Calculations with PBE in VASP were carried out for 8 films that contain sulfur. The table gives the resulting electron affinity, band gap and ionisation energy. Prior to these calculations, all structures had been relaxed using LDA.

\begin{tabular}{lrrrrr}
\hline
crystal & crystal structure & film & electron affinity (eV) & band gap (eV) & ionisation energy (eV) \\
\hline
Zn2GeS4(101) & I-42m & 14.0 Å & 3.6 & 2.6 & 6.2 \\
MgZn2S3(010) & Cm & 11.5 Å & 3.2 & 2.8 & 5.9 \\
AgGaS2(110) & I-42d & 7.9 Å & 4.1 & 1.8 & 5.9 \\
NaAlSeS(11-20) & R3m & 16.2 Å & 2.9 & 1.9 & 4.9 \\
MgSnSeS(11-20) & R3m & 5.9 Å & 3.2 & 1.7 & 4.8 \\
Li2Bi2Se3S(100) & Imm2 & 14.0 Å & 4.0 & 0.8 & 4.8 \\
Na2S(110) & antifluorite & 6.8 Å & 2.4 & 2.1 & 4.5 \\
MgSnTeS(11-20) & R3m & 10.1 Å & 3.8 & 0.6 & 4.4 \\
\hline
\end{tabular}

Of the crystals in the table, Zn2GeS4(101) has the highest ionisation energy (6.2 eV) and MgSnTeS(11-20) the lowest (4.4 eV). Crystals with a larger band gap tend to have a higher ionisation energy as well. Na2S(110) and AgGaS2(110) run against this tendency. Na2S(110) has the larger band gap of the two (2.1 eV against 1.8 eV), yet its ionisation energy is lower (4.5 eV against 5.9 eV).